# Calculated Debye temperature and longitudinal speed of sound for crystals of space group Cm

Here is a table of 9 crystals of space group Cm with their Debye temperature and longitudinal speed of sound, all calculated with SevenNet-l3i5 in SevenNet.

\begin{tabular}{lrr}
\hline
crystal & elastic Debye temperature (K) & longitudinal speed of sound (km/s) \\
\hline
ZnCd4HgTe3Se3 & 154.64 & 3.087 \\
Mg3Cd2Te3Se2 & 183.03 & 3.496 \\
Sn4Se5S3 & 193.15 & 3.178 \\
ZnHgS2 & 210.18 & 3.737 \\
Sc2GaInS6 & 282.72 & 4.345 \\
Si7Ge3 & 437.02 & 6.619 \\
TaNbP2 & 441.85 & 6.189 \\
ZrTi2NbSi8 & 530.56 & 7.329 \\
MgZnSi2GeO8 & 559.69 & 6.560 \\
\hline
\end{tabular}

If you compare longitudinal speeds of sound and Debye temperatures, the crystals with the higher longitudinal speeds of sound mostly also have the higher Debye temperatures. Mg3Cd2Te3Se2 goes against this. Its longitudinal speed of sound is higher than that of Sn4Se5S3 (3.496 km/s against 3.178 km/s), yet its Debye temperature is lower (183.03 K against 193.15 K).